The change in volume per atom, distance to the site's neighbours and density of states near the Fermi level of point defects in crystals that contain oxygen

Here we collect 8 point defects in crystals that contain oxygen and list their change in volume per atom, distance to the site's neighbours and density of states near the Fermi level. All values were calculated with r2SCAN, using VASP 6.6.1.

```
crystal   crystal structure                      defect  change in volume (%)  mean distance to neighbours (Å)  DOS within 0.4 eV of the Fermi level (states/eV per atom)
Ag5Pb2O6              P-31m                    16.7% As                  -2.6                           1.8841                                                        0.1
Mg2VO4               spinel  Nb-doped, cell of 28 atoms                   2.2                           1.8640                                                        0.2
CaRhO3                 Cmcm                     16.7% N                   0.2                           1.8182                                                        0.2
KNb4O5F              P4/mmm                       20% B                   2.9                           2.1121                                                        0.4
AgO                P4_2/mmc                     6.25% N                  -0.5                           2.0817                                                        0.5
Hf6O                  P-31c                       25% C                   0.9                           2.2571                                                        0.5
Zr3O                 P6_322  Se-doped, cell of 24 atoms                   5.0                           2.5693                                                        0.6
CsO2                 I4/mmm  Ba-doped, cell of 24 atoms                  -4.6                           2.8025                                                        1.4
```

Of all the crystals listed, Ba-doped CsO2 has the highest density of states near the Fermi level (1.4 states/eV per atom) and Ag5Pb2O6 with 16.7% As the lowest (0.1 states/eV per atom). You will see that density of states near the Fermi level and distance to the site's neighbours tend to rise together: where the density of states near the Fermi level is higher, the distance to the site's neighbours is mostly larger as well. CaRhO3 with 16.7% N and Ag5Pb2O6 with 16.7% As run against this: CaRhO3 with 16.7% N has the higher density of states near the Fermi level (0.2 states/eV per atom against 0.1 states/eV per atom), yet its distance to the site's neighbours is smaller (1.8182 Å against 1.8841 Å).